# Computed quasiparticle mass enhancement and maximum lasting d-shell moment of crystals that contain nickel

For 10 crystals that contain nickel I computed quasiparticle mass enhancement and maximum lasting d-shell moment at the PBEsol+DMFT level in w2dynamics 1.1.5 on the bands of Quantum ESPRESSO 7.5. The table gives the values. Before these calculations, I had relaxed the crystal structures with r2SCAN. The DMFT results are for the paramagnetic state at 600 K.

| crystal | structure | mass enhancement | max. lasting moment of a d shell (μB) |
|---|---|---|---|
| InNiSn | half-Heusler | 1.11 | 0.0 |
| TaNi | P4/nmm | 1.11 | 0.0 |
| Ni2BC | P2_1/m | 1.24 | 0.1 |
| Ni3Si | Cu3Au type | 1.48 | 0.1 |
| NiCu2Sn | Amm2 | 1.23 | 0.1 |
| InNiAu2 | I-4m2 | 1.55 | 0.2 |
| NiCu3 | P6_3/mmc | 1.36 | 0.2 |
| NiAu | CsCl type | 2.68 | 0.4 |
| Ni7W | Fm-3m | 1.91 | 0.5 |
| CoNiO2 | R-3m | 2.83 | 0.5 |

Crystals with a larger quasiparticle mass enhancement mostly have a larger maximum lasting d-shell moment as well. Ni3Si and NiCu3 are an exception. Ni3Si has the larger quasiparticle mass enhancement (1.48 against 1.36). Yet its maximum lasting d-shell moment is smaller, at 0.1 μB against 0.2 μB.